# Calculated bulk modulus, Debye temperature, lattice parameter a and Poisson's ratio of crystals with the zinc-blende structure

This step of the workflow collects the bulk modulus, Debye temperature, lattice parameter a and Poisson's ratio of 11 crystals with the zinc-blende structure, each calculated with GFN1-xTB using tblite.

\begin{tabular}{lrrrr}
\hline
crystal & bulk modulus (GPa) & elastic Debye temperature (K) & a (Å) & Poisson's ratio \\
\hline
CuBr & 51 & 180.06 & 5.8089 & 0.3933 \\
GeSn & 65 & 219.13 & 6.0930 & 0.3454 \\
CuCl & 60 & 219.54 & 5.5078 & 0.4010 \\
SiSn & 64 & 257.25 & 6.0337 & 0.3331 \\
SiGe & 76 & 384.00 & 5.6991 & 0.2804 \\
TiC & 184 & 465.26 & 4.5748 & 0.3949 \\
BeSe & 88 & 512.99 & 5.1437 & 0.1873 \\
GeC & 159 & 623.00 & 4.6317 & 0.2217 \\
BAs & 158 & 677.57 & 4.7095 & 0.1789 \\
BP & 163 & 977.97 & 4.5748 & 0.1753 \\
BN & 390 & 1834.74 & 3.6118 & 0.1473 \\
\hline
\end{tabular}

In this table, a larger lattice parameter a mostly goes along with a lower bulk modulus. One exception is GeSn compared with CuBr: its lattice parameter a is larger, 6.0930 Å against 5.8089 Å, but its bulk modulus of 65 GPa is higher than the 51 GPa of CuBr. A steady fall in the bulk modulus is seen in the series BN 390 GPa, BP 163 GPa, BAs 158 GPa, where one element is replaced by the next one down its group. The 3 crystals that contain boron have a mean bulk modulus of 237 GPa, against 93 GPa for the rest. The two ends of the bulk modulus column are BN, whose value of 390 GPa is the highest, and CuBr, whose value of 51 GPa is the lowest.